Computed shear modulus and maximum zone-centre phonon frequency without LO shift of selected crystals that contain silicon

For 18 crystals that contain silicon, the shear modulus and maximum zone-centre phonon frequency without LO shift given below were obtained from SevenNet-0 calculations performed in SevenNet.

| crystal | shear modulus (GPa) | max. phonon at Γ, no LO shift (cm⁻¹) |
|---|---|---|
| CoSi2 (fluorite) | 13 | 319 |
| CoNi2PtSi4 (Pm) | 47 | 389 |
| TiTaSiGe (Pm) | 46 | 339 |
| Ni2IrRuSi4 (Pm) | 50 | 382 |
| W2Si3Ge (C2/m) | 59 | 336 |
| PdPtSiGe (P2_1/m) | 21 | 314 |
| TiMo2Si2C5 (R3m) | 37 | 803 |
| LaTiFe4Si4 (C2/m) | 47 | 448 |
| HfSi2SnO8 (Immm) | 125 | 871 |
| Zn2SiO4 (Cmmm) | 48 | 820 |
| Cd2SiGeO6 (R3) | 47 | 701 |
| Ba6SiGeI4 (Fdd2) | 8 | 214 |
| Ni2Pd2SiGe3 (Pm) | 27 | 351 |
| Mn5CoSi6 (Immm) | 61 | 507 |
| Sc5Zr3Si8 (C2) | 39 | 377 |
| SiGeSn2O8 (C2/m) | 108 | 789 |
| Si2P2S (Cmc2_1) | 23 | 428 |
| Pd3RuSi8 (Pm-3m) | 10 | 288 |

Among the entries, the highest maximum zone-centre phonon frequency without LO shift belongs to HfSi2SnO8, at 871 cm⁻¹, and the lowest to Ba6SiGeI4, at 214 cm⁻¹. Across the table, maximum zone-centre phonon frequency without LO shift and shear modulus tend to increase together: crystals with a higher maximum zone-centre phonon frequency without LO shift mostly have a higher shear modulus. Comparing TiMo2Si2C5 with W2Si3Ge gives a counterexample. The maximum zone-centre phonon frequency without LO shift of TiMo2Si2C5 (803 cm⁻¹) exceeds that of W2Si3Ge (336 cm⁻¹), while the shear modulus of TiMo2Si2C5 (37 GPa) is lower than that of W2Si3Ge (59 GPa). Si2P2S and TiTaSiGe do not follow the tendency either. The maximum zone-centre phonon frequency without LO shift of Si2P2S (428 cm⁻¹) is higher than that of TiTaSiGe (339 cm⁻¹), and the shear modulus of Si2P2S (23 GPa) is nevertheless lower than that of TiTaSiGe (46 GPa). Separating the 4 crystals that contain oxygen from the others gives mean maximum zone-centre phonon frequency without LO shift values of 795 cm⁻¹ and 392 cm⁻¹, respectively. Although the maximum zone-centre phonon frequency without LO shift of TiMo2Si2C5 (803 cm⁻¹) is close to that of SiGeSn2O8 (789 cm⁻¹), the shear modulus is 37 GPa for TiMo2Si2C5 and 108 GPa for SiGeSn2O8.